The table below gives band gaps for 8 crystals of space group F-43m, calculated with PBEsol using Quantum ESPRESSO. Before these calculations, all structures had been relaxed with PBE. Unlike the other columns, the mean atomic mass does not come from the calculations but from the formula of each crystal. Measured band gaps are usually larger than those calculated with PBEsol.

\begin{tabular}{lrr}
\hline
crystal & band gap (eV) & mean atomic mass (u) \\
\hline
TaNbCo4 & 0.0 & 84.93 \\
HfSiO4 & 4.9 & 45.10 \\
Zn2SeS & 1.3 & 60.45 \\
ZrSiO4 & 5.0 & 30.55 \\
AlAgRuW & 0.0 & 104.94 \\
TiSiO4 & 4.0 & 23.32 \\
TaAlAgRu & 0.0 & 104.22 \\
MoSBr & 0.7 & 69.30 \\
\hline
\end{tabular}

Not every group series is regular. In TiSiO4 4.0 eV, ZrSiO4 5.0 eV, HfSiO4 4.9 eV, with one element moving down its group, the band gap does not rise or fall steadily. As a rule, the mean atomic mass is lower where the band gap is larger. This is a tendency, not a strict law. HfSiO4 and TiSiO4 go against this tendency. HfSiO4 has the larger band gap of the two (4.9 eV against 4.0 eV), yet its mean atomic mass (45.10 u) is higher than that of TiSiO4 (23.32 u). The 3 crystals that contain oxygen have a mean band gap of 4.6 eV. The others have a mean of 0.4 eV.